For each of 13 point defects in crystals that contain carbon, the table gives the density of states near the Fermi level and substitution energy, computed with PBEsol using the CP2K 2026.2 code.

```
crystal   crystal structure                                                                defect  DOS within 0.4 eV of the Fermi level (states/eV per atom)  substitution energy (eV)
HfTi3CN                Amm2                                             W-doped, cell of 24 atoms                                                       0.52                      0.60
Hf2HC                  R-3m                                             N-doped, cell of 28 atoms                                                       0.44                     -1.93
TiNbInC               P-6m2                                            Ag-doped, cell of 32 atoms                                                       0.43                      0.97
TaSiC2               P6_3mc                                             N-doped, cell of 32 atoms                                                       0.38                     -1.25
HfTi3CN3                R3m  Mo-doped, +4.5% biaxial strain in the (0001) plane, cell of 32 atoms                                                       0.35                      2.70
HfNbAlC               P-3m1                                            Ti-doped, cell of 32 atoms                                                       0.34                      0.05
TaSi3C4                P3m1                                            Mo-doped, cell of 32 atoms                                                       0.32                      2.27
TiW2CN2               P-6m2                                            Bi-doped, cell of 24 atoms                                                       0.32                      8.56
Zr3VC4                Pm-3m                                            Ti-doped, cell of 32 atoms                                                       0.30                     -1.62
Zr4C3N                 R-3m                                             B-doped, cell of 32 atoms                                                       0.18                      0.99
Si2GeC                  R3m                                            As-doped, cell of 32 atoms                                                       0.15                     -0.38
Si3Ge2C                P3m1  P-doped, +2.25% biaxial strain in the (0001) plane, cell of 24 atoms                                                       0.14                     -2.79
Si3GeC2                Pmm2                                            Ga-doped, cell of 24 atoms                                                       0.11                     -0.42
```

- Bi-doped TiW2CN2 has the highest substitution energy in the table, 8.56 eV, and P-doped Si3Ge2C the lowest substitution energy, -2.79 eV.
- As far as this table goes, the substitution energy and the density of states near the Fermi level seem to be unrelated.
- If the table is split in two, the 4 crystals that contain nitrogen average 3.21 eV in substitution energy, while the remaining ones average -0.57 eV.

The defects are taken to be neutral, and the energies count atoms as exchanged with the elements in their pure form.